# Table of density and volume per atom for crystals that contain oxygen

Calculated quantities: density and volume per atom. Set: 12 crystals that contain oxygen. Method: PBE. Program: the unnamed code. Unlike the other quantities, the mean atomic mass requires no calculation of the crystal. It is fixed by the formula.

\begin{tabular}{lrrrr}
\hline
crystal & structure & density (g/cm³) & volume per atom (Å³) & mean atomic mass (u) \\
\hline
La5O & I4/mmm & 4.9 & 39.9 & 118.42 \\
Bi3O & ReO3 type & 8.7 & 30.6 & 160.73 \\
KNbO2 & Immm & 2.3 & 29.3 & 41.00 \\
InBi3O & P4/nmm & 9.9 & 25.5 & 151.55 \\
HgO & P3\_121 & 9.5 & 18.9 & 108.29 \\
Zn5S3O2 & I-4m2 & 4.5 & 16.6 & 45.51 \\
SiO2 & I-42m & 2.2 & 14.8 & 20.03 \\
Na3AlO3 & P6\_3/m & 2.3 & 14.7 & 20.56 \\
KNbO2 & P-3m1 & 5.2 & 13.2 & 41.00 \\
Ta2B2O & P4/mmm & 11.3 & 11.8 & 79.90 \\
CO2 & Imma & 2.2 & 11.3 & 14.67 \\
Mg8O7 & P1 & 3.3 & 10.4 & 20.43 \\
\hline
\end{tabular}

- In general, where the density is higher, the mean atomic mass is higher too.
- Ta2B2O and Bi3O deviate from this tendency. Ta2B2O has the higher density of the two (11.3 g/cm³ against 8.7 g/cm³), yet its mean atomic mass is lower than that of Bi3O (79.90 u against 160.73 u).
- The volume per atom is 30.6 Å³ for Bi3O and 11.8 Å³ for Ta2B2O. This difference accounts for the lower density of Bi3O, despite its heavier atoms, because density equals mean atomic mass over volume per atom.